### Sheets that contain sulfur: effective hole mass and energy above the bulk

This entry collects 18 sheets that contain sulfur. For each one, the effective hole mass and energy above the bulk were calculated with PBE+D3(BJ), and the runs were done in GPAW 26.7.0.

```
crystal             form  hole mass (mₑ)  energy above the bulk (J/m²)
ZrHfS4      single layer             0.3                           0.4
Hf3SeS5     single layer             0.2                           0.4
Sn5Se3S7    single layer             0.4                           0.3
Sn3SeS5     single layer             0.4                           0.3
CaBiS2F         2 layers             0.1                           0.7
W3MoSe2S6   single layer             0.5                           0.6
Ga2InSe2S       2 layers             4.2                           0.3
GeSn2Se4S2  single layer             0.4                           0.4
WMoS4           2 layers             1.0                           0.6
YInSe2S         2 layers             0.6                           0.4
W2MoTeS5        2 layers             1.4                           0.6
Hf3Se2S4    single layer             0.2                           0.4
WS2             4 layers             0.6                           0.6
Ga2In4Se5S      2 layers             2.6                           0.3
Hf3TeS5     single layer             0.3                           0.4
MoS2            3 layers             0.8                           0.6
ZrSeS           3 layers             0.2                           0.5
HfTiS4          2 layers             0.2                           0.5
```

The largest effective hole mass in the table belongs to Ga2InSe2S, at 4.2 mₑ. At the other end, CaBiS2F has the smallest effective hole mass, at 0.1 mₑ. The energy above the bulk does not appear to depend in any clear way on the effective hole mass for these crystals. If you separate out the 3 crystals that contain indium, their mean effective hole mass comes to 2.5 mₑ. The remaining crystals have a mean of 0.5 mₑ.